# Formation energy and lattice parameter a for a set of crystals of space group P-4m2

For 12 crystals of space group P-4m2, the formation energy and lattice parameter a were calculated with r2SCAN+D3(BJ)-ATM, using the unnamed plane-wave code, and the results are collected in the following table.

| crystal | formation energy (eV/atom) | a (Å) |
|---|---|---|
| In2SbP | -0.2341 | 4.385 |
| Al3CuP2Se2 | -0.7288 | 3.878 |
| Mg2SeS | -1.5774 | 4.089 |
| Zn2SeS | -0.9242 | 3.894 |
| InCuSe2 | -0.5428 | 4.108 |
| LaNbO4 | -3.0771 | 3.613 |
| In2PN | -0.0834 | 3.851 |
| CdHg3Te4 | -0.2624 | 4.637 |
| YNbO4 | -3.2466 | 3.564 |
| ScNbO4 | -3.2584 | 3.486 |
| In2AsP | -0.3610 | 4.233 |
| Hg2SeS | -0.2504 | 4.263 |

As a rule, though not without exceptions, the lattice parameter a is larger for those crystals whose formation energy is higher. If In2PN is compared with InCuSe2, the tendency is seen to be reversed. The formation energy of In2PN (-0.0834 eV/atom) is higher than that of InCuSe2 (-0.5428 eV/atom), whereas its lattice parameter a (3.851 Å) is smaller than that of InCuSe2 (4.108 Å). A further exception is given by Al3CuP2Se2 and Mg2SeS: Al3CuP2Se2 has the higher formation energy (-0.7288 eV/atom against -1.5774 eV/atom), yet its lattice parameter a of 3.878 Å is smaller than the 4.089 Å found for Mg2SeS. For ScNbO4 3.486 Å, YNbO4 3.564 Å, LaNbO4 3.613 Å, the lattice parameter a is seen to rise with each step down the group of the element that is varied. The table may be divided into the 3 crystals that contain niobium and the others. The mean lattice parameter a is 3.554 Å in the first group and 4.149 Å in the second. The lattice parameter a ranges from 3.486 Å for ScNbO4 to 4.637 Å for CdHg3Te4.